Crystals of four elements: densities of states near the Fermi level

We consider here 13 crystals of four elements, whose densities of states near the Fermi level were computed with LDA in FLEUR and are listed in the table that follows. Before these calculations, the structures were relaxed using PBEsol. The mean atomic mass is not a result of the calculations but follows directly from the chemical formula.

| crystal | structure | mean atomic mass (u) | DOS within 0.2 eV of the Fermi level (states/eV per atom) |
|---|---|---|---|
| TiVMoC2 | R3m | 43.76 | 0.41 |
| CoNi2PtB4 | Pm | 51.83 | 0.51 |
| ZrHfTi2N4 | I-4m2 | 52.68 | 0.39 |
| Al3NiRhRu | P4mm | 57.27 | 0.28 |
| ZrNb2PdSi4 | Pm | 61.97 | 0.45 |
| Zr3Al3Ag2Pd | P-62m | 75.20 | 0.53 |
| ZrHfSi2Ge2 | C2 | 78.52 | 0.32 |
| TiNbRhMo | F-43m | 84.91 | 0.52 |
| Hf2VMn4W | R-3m | 101.44 | 0.65 |
| TiTaNb2Ru4 | Amm2 | 102.36 | 0.94 |
| AlGaW4C2 | P-6m2 | 107.01 | 0.56 |
| LaInRh2Sn | I4mm | 115.65 | 0.58 |
| Lu4Ag2AuIr | R-3m | 163.10 | 0.57 |

There is a general tendency for the mean atomic mass to be higher in those crystals whose density of states near the Fermi level is higher. The tendency does not hold for CoNi2PtB4 and ZrHfSi2Ge2. Although the density of states near the Fermi level of CoNi2PtB4 is higher (0.51 states/eV per atom as against 0.32 states/eV per atom), its mean atomic mass of 51.83 u is lower than the 78.52 u of ZrHfSi2Ge2. For the other crystals the mean density of states near the Fermi level is 0.48 states/eV per atom, while for the 3 that contain niobium it is 0.64 states/eV per atom.